Using MACE with MACE-MPA-0, the mean nearest-neighbour distance and density of 8 crystals that contain strontium were calculated, and they are listed in the following table. The mean atomic mass is taken from the formula, so it is not an output of the calculations.

<table>
<tr><th>crystal</th><th>mean atomic mass (u)</th><th>mean nearest-neighbour distance (Å)</th><th>density (g/cm³)</th></tr>
<tr><td>SrTaNO2 (Pmc2_1)</td><td>63</td><td>2.0944</td><td>7.69</td></tr>
<tr><td>Sr2NiWO6 (I4/m)</td><td>51</td><td>2.0998</td><td>6.65</td></tr>
<tr><td>Sr2ZrTiO6 (P4/mbm)</td><td>41</td><td>2.1411</td><td>5.13</td></tr>
<tr><td>Sr2AgO4 (I4/mmm)</td><td>50</td><td>2.1639</td><td>5.44</td></tr>
<tr><td>Sr3ZrSn2O9 (Pmm2)</td><td>49</td><td>2.2100</td><td>5.74</td></tr>
<tr><td>Sr2LaNbO6 (P4/mmm)</td><td>50</td><td>2.2789</td><td>5.05</td></tr>
<tr><td>SrPdAs (P6_3/mmc)</td><td>90</td><td>2.7861</td><td>6.22</td></tr>
<tr><td>SrGe2 (P6/mmm)</td><td>78</td><td>2.8898</td><td>4.83</td></tr>
</table>

Among these crystals, the density is highest for SrTaNO2 (7.69 g/cm³) and lowest for SrGe2 (4.83 g/cm³). Crystals with a larger mean nearest-neighbour distance mostly have a lower density. Compared with Sr2ZrTiO6, SrPdAs has a larger mean nearest-neighbour distance (2.7861 Å against 2.1411 Å) but a higher density (6.22 g/cm³ against 5.13 g/cm³), which runs against the trend.